**Computed elastic constant C12, elastic constant C44, shear modulus and elastic constant C33 of crystals that contain vanadium**

The elastic constant C12, elastic constant C44, shear modulus and elastic constant C33 shown here were obtained from PET-OMat-S calculations in UPET for 16 crystals that contain vanadium.

| crystal | C12 (GPa) | C44 (GPa) | shear modulus (GPa) | C33 (GPa) |
|---|---|---|---|---|
| Ti2Nb2VN5 (I4mm) | 232.86 | 41 | 98.2 | 478 |
| VSi3C4 (P3m1) | 109.23 | 77 | 117.2 | 435 |
| VCo6Si3Ge3 (P6mm) | 99.65 | 98 | 105.7 | 427 |
| Nb2VCN2 (I4/mmm) | 270.68 | 90 | 130.0 | 422 |
| ZrTi4V2N7 (R3m) | 167.82 | 174 | 146.2 | 422 |
| ZrVCo6Ge5 (P-6m2) | 110.11 | 70 | 86.6 | 399 |
| Zr2Hf2VN5 (R-3m) | 146.45 | 168 | 135.6 | 392 |
| ZrHfVN3 (P3m1) | 139.69 | 167 | 131.6 | 385 |
| VSiC2 (R3m) | 120.39 | 52 | 84.2 | 380 |
| TaVB2 (R-3m) | 129.76 | 188 | 145.1 | 371 |
| Ca2TaVO6 (P4/mmm) | 135.34 | 67 | 76.9 | 348 |
| Sr2NbVO6 (P4/mmm) | 108.17 | 78 | 76.7 | 314 |
| TiVPb2O6 (P4/mmm) | 105.78 | 90 | 56.1 | 207 |
| ZrHfV2H8 (R-3m) | 117.18 | 24 | 28.8 | 189 |
| Ti3VO8 (P-4m2) | 222.87 | 40 | 28.2 | 187 |
| VZnCu2S4 (I-4) | 66.64 | 32 | 23.5 | 96 |

ZrTi4V2N7 had the highest shear modulus of all the crystals, 146.2 GPa, whereas the shear modulus of VZnCu2S4 was the lowest, 23.5 GPa. I found that a higher shear modulus usually went together with a higher elastic constant C44. The trend was broken by Ti2Nb2VN5 and TiVPb2O6: although the shear modulus of Ti2Nb2VN5 (98.2 GPa) was higher than that of TiVPb2O6 (56.1 GPa), its elastic constant C44 (41 GPa) was lower than that of TiVPb2O6 (90 GPa). Averaged over the 5 crystals that contain nitrogen, the shear modulus was 128.3 GPa. For the other crystals it was 75.4 GPa. Whether each of these crystals can be made was not shown by these calculations, and a few of them exist only on paper.